Table of formation energy and minimum direct gap for crystals that contain boron

We calculate the formation energy and minimum direct gap of 6 crystals that contain boron with PBE+D3(BJ) in GPAW 26.7.0, and the table below gives the results. We take the mean atomic mass from the formula, not from the calculations.

```
crystal         formation energy (eV/atom)  minimum direct gap (eV)  mean atomic mass (u)
ZnB2I8 (P-3m1)                       -0.24                     0.45                100.20
BSbN2 (R3)                           -0.33                     2.45                 40.15
ScB7P8 (P-6m2)                        0.27                     0.18                 23.03
ScB5N6 (P-62m)                       -0.97                     2.51                 15.25
ScB7N8 (Cm)                          -1.09                     1.06                 14.54
BN (wurtzite)                        -1.26                     8.32                 12.41
```

Sorting the rows by minimum direct gap shows that the formation energy mostly drops along the way, so a larger minimum direct gap tends to mean a lower formation energy. The tendency does not hold for BSbN2 and ScB7N8. Although BSbN2 has the larger minimum direct gap of the two, 2.45 eV against 1.06 eV, its formation energy of -0.33 eV/atom is higher than the -1.09 eV/atom of ScB7N8.

The 3 crystals that contain scandium have a mean minimum direct gap of 1.25 eV, the others one of 3.74 eV. ScB7P8 gives the smallest minimum direct gap we find in this table, 0.18 eV, while BN gives the largest minimum direct gap, 8.32 eV.